# Transverse speed of sound, maximum zone-centre phonon frequency without LO shift, bulk modulus and product of resistivity and mean free path of crystals that contain titanium

The following table gives calculated transverse speed of sound, maximum zone-centre phonon frequency without LO shift, bulk modulus and product of resistivity and mean free path for 17 crystals that contain titanium. The calculations used PBEsol and were carried out with the unnamed code.

```
crystal,structure,transverse speed of sound (km/s),"max. phonon at Γ, no LO shift (cm⁻¹)",bulk modulus (GPa),resistivity × mean free path (×10⁻¹⁶ Ω m²)
TiTaSiC3,Imm2,4.614,734.82,280.29,11.63
TiMo2CN2,P-6m2,5.495,692.34,346.48,18.37
Ti2VC2N,I4mm,6.205,679.80,295.87,9.28
ZrTiN,Pmn2_1,4.149,587.52,197.63,14.01
TiAlCu,Imma,3.949,498.91,134.80,12.55
TiWSi4,F222,4.370,453.31,187.79,19.29
TiNiSi4,R-3m,4.391,417.86,142.30,21.44
HfTiSi4,F222,4.181,406.40,148.04,12.18
TiAl2Pt,P4/mmm,2.767,326.46,150.34,21.17
TiAl2Ag,I-4m2,3.137,322.14,113.85,9.91
Ti2AlRu,P4/mmm,2.934,319.96,160.59,11.11
TiAlAg,I4mm,3.137,307.93,122.48,15.72
TiAlCuRh,F-43m,2.747,299.52,178.69,10.63
Ti2GaCu,P4/mmm,3.020,254.51,136.56,10.59
MgZr2Ti,P4/mmm,2.701,252.86,78.00,13.43
TiNbRhMo,F-43m,3.235,242.03,223.05,13.64
TiRu,CsCl type,3.655,229.63,235.00,14.56
```

The maximum zone-centre phonon frequency without LO shift and the transverse speed of sound broadly increase together: where the maximum zone-centre phonon frequency without LO shift is higher, the transverse speed of sound is usually higher. The tendency does not hold for TiAl2Pt and TiRu. Although the maximum zone-centre phonon frequency without LO shift of TiAl2Pt is higher (326.46 cm⁻¹ compared with 229.63 cm⁻¹), its transverse speed of sound, 2.767 km/s, is lower than that of TiRu, 3.655 km/s. Of the crystals listed, 3 contain carbon. Their mean maximum zone-centre phonon frequency without LO shift is 702.32 cm⁻¹, against 351.36 cm⁻¹ for the remainder. Values of the maximum zone-centre phonon frequency without LO shift lie between 229.63 cm⁻¹, for TiRu, and 734.82 cm⁻¹, for TiTaSiC3.